# Computed minimum direct gap and mean nearest-neighbour distance of films that contain phosphorus

The following table reports calculated values of the minimum direct gap and mean nearest-neighbour distance for 6 films that contain phosphorus, obtained at the PBEsol level in Quantum ESPRESSO.

| crystal | crystal structure | film | minimum direct gap (eV) | mean nearest-neighbour distance (Å) |
|---|---|---|---|---|
| Ga3As2P(100) | Imm2 | 4.0 Å | 1.745 | 2.3373 |
| InP(110) | zinc blende | 4.2 Å | 1.836 | 2.4808 |
| AlGaPN(010) | Cm | 8.7 Å | 0.814 | 1.9995 |
| In3SbP2(11-20) | P3m1 | 4.3 Å | 1.708 | 2.5393 |
| AlGa3As3P(010) | Cm | 4.0 Å | 1.828 | 2.3537 |
| BaLi4P2(110) | I4_1/amd | 6.6 Å | 1.078 | 2.5530 |

Of the crystals in the table, BaLi4P2(110) has the largest mean nearest-neighbour distance, at 2.5530 Å, while AlGaPN(010) has the smallest, at 1.9995 Å. Within this table, the minimum direct gap and the mean nearest-neighbour distance show no clear relation to each other.